The table lists mean nearest-neighbour distance, surface energy and work function for 10 films with (110) faces, calculated at the PBE level with the unnamed plane-wave code.

```
crystal	crystal structure	film	mean nearest-neighbour distance (Å)	surface energy (J/m²)	work function (eV)
IrO2(110)	rutile	16.0 Å	1.9722	1.46	5.995
CoAu(110)	P4/mmm	9.8 Å	2.6320	1.33	4.827
Al2CuIr(110)	Cmme	6.5 Å	2.5333	1.60	4.748
Al2CoRu(110)	Heusler	6.2 Å	2.5121	2.26	4.737
Zn2AuPd(110)	Heusler	6.6 Å	2.6664	0.90	4.701
Pd4Pt2Si2Ge(110)	Amm2	5.2 Å	2.3862	1.32	4.676
MnFeCoNi(110)	P4mm	4.1 Å	2.3717	1.97	4.590
LaB5C(110)	P4mm	14.7 Å	1.8104	1.96	4.485
HfPtBi(110)	I4mm	12.1 Å	2.8275	0.96	3.919
ZnPb(110)	CsCl type	12.9 Å	3.1048	0.36	3.818
```

A larger mean nearest-neighbour distance generally goes with a lower surface energy across these crystals. The tendency does not hold for Al2CoRu(110) and IrO2(110). With a larger mean nearest-neighbour distance (2.5121 Å against 1.9722 Å), Al2CoRu(110) still has a higher surface energy (2.26 J/m² against 1.46 J/m²). The same deviation occurs for Al2CuIr(110) and Pd4Pt2Si2Ge(110). With a mean nearest-neighbour distance of 2.5333 Å against 2.3862 Å, Al2CuIr(110) has the larger mean nearest-neighbour distance, while its surface energy (1.60 J/m²) is higher than that of Pd4Pt2Si2Ge(110) (1.32 J/m²).